Below are 7 crystals of space group P2_1 with their minimum direct gaps. The values come from PBE calculations in CP2K 2026.2. All structures were first relaxed using PBEsol. The mean atomic mass is fixed by the formula and is not an output of the calculations.

\begin{tabular}{lrr}
\hline
crystal & mean atomic mass (u) & minimum direct gap (eV) \\
\hline
TiSiO4 & 23.32 & 4.14 \\
Cd3Se3O10 & 45.88 & 3.21 \\
LuNbO4 & 55.31 & 2.76 \\
ScNbO4 & 33.64 & 2.71 \\
HfTiO4 & 48.39 & 2.57 \\
CrWO6 & 41.48 & 1.27 \\
WSeO6 & 44.85 & 1.27 \\
\hline
\end{tabular}

Across this table, the minimum direct gap gives no clear guide to the mean atomic mass. LuNbO4 and ScNbO4 have nearly the same minimum direct gap (2.76 eV and 2.71 eV) but clearly different mean atomic masses (55.31 u and 33.64 u).